This table holds 11 titanium vacancies. Each row gives the outward shift of the neighbours and defect formation energy, calculated with PBEsol in Quantum ESPRESSO.

\begin{tabular}{lrrrr}
\hline
crystal & crystal structure & defect & mean outward shift of neighbours (Å) & defect formation energy (eV) \\
\hline
BaSrTi2O6 & P4mm & Ti vacancy (site 1 of 2), cell of 29 atoms & 0.11 & 14.945 \\
MgTiO3 & C2/m & Ti vacancy, cell of 29 atoms & 0.25 & 14.779 \\
BaTiO3 & P4mm & Ti vacancy, cell of 29 atoms & 0.19 & 14.624 \\
Rb4TiSe4 & P-43m & Ti vacancy, cell of 35 atoms & 0.71 & 7.170 \\
ZrTiCN & R3m & Ti vacancy, cell of 27 atoms & 0.12 & 6.298 \\
TiO2 & I4\_1/amd & Ti vacancy, cell of 29 atoms & 0.19 & 6.287 \\
Ti2CN & R-3m & Ti vacancy, cell of 27 atoms & 0.07 & 6.174 \\
Ti2InC & P6\_3/mmc & Ti vacancy, cell of 31 atoms & 0.09 & 5.394 \\
HfTi2CN2 & P-3m1 & Ti vacancy, cell of 23 atoms & 0.08 & 5.383 \\
Ti3CN2 & P-3m1 & Ti vacancy (site 1 of 3), cell of 47 atoms & 0.07 & 4.087 \\
ZrTiSi4 & Amm2 & Ti vacancy, cell of 29 atoms & -0.09 & 2.989 \\
\hline
\end{tabular}

The Ti vacancy in BaSrTi2O6 has the highest defect formation energy in the table, at 14.945 eV. The Ti vacancy in ZrTiSi4 has the lowest, at 2.989 eV. Crystals with a larger outward shift of the neighbours mostly have a higher defect formation energy as well.

An exception is the Ti vacancy in Rb4TiSe4 against the Ti vacancy in BaSrTi2O6. Its outward shift of the neighbours is larger (0.71 Å against 0.11 Å), yet its defect formation energy is lower (7.170 eV against 14.945 eV). Group the crystals. Those that contain oxygen (4 of them) average 12.659 eV in defect formation energy. The remaining ones average 5.356 eV. Here the defects are neutral. We give their energies for atoms exchanged with the pure elements.